The numbers below are calculated, not measured. They give ionisation energy and minimum direct gap for 6 films that contain oxygen, from r2SCAN runs in the unnamed plane-wave code.

| crystal | crystal structure | film | ionisation energy (eV) | minimum direct gap (eV) |
|---|---|---|---|---|
| Si6SO11(10-11) | – | 14 Å, S at the surface | 6.70 | 1.627 |
| SnO2(101) | rutile | 10.7 Å | 7.50 | 1.291 |
| Si6SeO11(10-11) | – | 14 Å, Se at the surface | 6.32 | 1.723 |
| Li3AlGa2O6(010) | Cm | 13.8 Å | 6.12 | 2.211 |
| ThZrTiO6(010) | Cm | 3.9 Å | 6.99 | 4.201 |
| SiO2(10-11) | – | 14 Å, O at the surface | 7.08 | 2.828 |

Of all these crystals, SnO2(101) has the highest ionisation energy and Li3AlGa2O6(010) the lowest. The values are 7.50 eV and 6.12 eV. In this set, minimum direct gap and ionisation energy look unrelated.